Using the unnamed code with rVV10, I calculated the density, formation energy and mean nearest-neighbour distance of 10 crystals that contain titanium, as listed below. The mean atomic mass did not need a calculation and simply followed from the chemical formula.

<table>
<tr><th>crystal</th><th>structure</th><th>density (g/cm³)</th><th>mean atomic mass (u)</th><th>formation energy (eV/atom)</th><th>mean nearest-neighbour distance (Å)</th></tr>
<tr><td>MgTiGe2O5</td><td>P3m1</td><td>3.82</td><td>33.0</td><td>-1.9748</td><td>1.9922</td></tr>
<tr><td>TiPtSe2S2</td><td>C2/m</td><td>6.00</td><td>77.5</td><td>-0.7385</td><td>2.4938</td></tr>
<tr><td>Ti2Pb2Te5</td><td>P-3m1</td><td>7.03</td><td>127.6</td><td>-0.4415</td><td>2.9455</td></tr>
<tr><td>ZrTiS4</td><td>C2/m</td><td>3.46</td><td>44.6</td><td>-1.5531</td><td>2.4838</td></tr>
<tr><td>TiCoCl6</td><td>R3</td><td>2.91</td><td>39.9</td><td>-1.3939</td><td>2.3815</td></tr>
<tr><td>HfTiSe4</td><td>C2/m</td><td>6.21</td><td>90.4</td><td>-1.1650</td><td>2.6229</td></tr>
<tr><td>TiPt3Se4S4</td><td>P2/m</td><td>7.13</td><td>89.8</td><td>-0.5529</td><td>2.5066</td></tr>
<tr><td>TiSn2TeSeS4</td><td>Cm</td><td>4.54</td><td>68.9</td><td>-0.6123</td><td>2.5728</td></tr>
<tr><td>ZrTiSe2S2</td><td>Cm</td><td>4.32</td><td>60.2</td><td>-1.3650</td><td>2.5287</td></tr>
<tr><td>Zr4Ti4ZnAg3</td><td>I4mm</td><td>6.77</td><td>78.8</td><td>-0.0705</td><td>2.8643</td></tr>
</table>

Ti2Pb2Te5 had the largest mean nearest-neighbour distance in the table (2.9455 Å), and MgTiGe2O5 had the smallest mean nearest-neighbour distance (1.9922 Å). Crystals with a larger mean nearest-neighbour distance mostly had a higher mean atomic mass as well. This did not hold for TiSn2TeSeS4 compared with TiPt3Se4S4. With a larger mean nearest-neighbour distance of 2.5728 Å against 2.5066 Å, TiSn2TeSeS4 still had a lower mean atomic mass, 68.9 u against 89.8 u. Similar mean nearest-neighbour distance did not mean similar mean atomic mass here: ZrTiS4 and TiPt3Se4S4 had 2.4838 Å and 2.5066 Å, but 44.6 u and 89.8 u.